The following table gives calculated elastic constant C11, shear modulus, maximum zone-centre phonon frequency without LO shift and elastic constant C12 for 11 crystals of space group P3m1 that contain sulfur. The calculations used PET-OMAD-S and were carried out in UPET 0.3.1.

```
crystal     C11 (GPa)  shear modulus (GPa)  max. phonon at Γ, no LO shift (cm⁻¹)  C12 (GPa)
Cd6Te3Se2S       64.1                   14                                 265.6      37.35
Mg6Te2SeS3       66.8                   13                                 369.7      39.27
Hg6Te3Se2S       61.6                   12                                 237.3      39.69
Zn6Te3Se2S       91.2                   25                                 304.0      41.45
Mg3CdTeS3        72.7                   15                                 362.4      42.15
Cd2HgSeS2        82.0                   15                                 283.5      45.66
ZnHgS2           89.4                   22                                 324.0      49.95
Cd5HgSeS5        79.5                   16                                 290.3      50.25
Mg3ZnHg2S6       82.1                   17                                 385.8      50.29
Hg8SeS7          75.7                   13                                 281.9      51.60
AlAgS2          123.0                   26                                 440.6      57.26
```

The table shows a positive tendency between shear modulus and elastic constant C11. A higher shear modulus mostly comes with a higher elastic constant C11. A counterexample: Cd6Te3Se2S (shear modulus 14 GPa, elastic constant C11 64.1 GPa) and Hg8SeS7 (shear modulus 13 GPa, elastic constant C11 75.7 GPa). The shear modulus of Cd6Te3Se2S is higher, yet its elastic constant C11 is lower. The highest shear modulus in the table belongs to AlAgS2, and the lowest shear modulus belongs to Hg6Te3Se2S.

These results do not establish that each crystal can be made. Some of them exist only as calculated structures.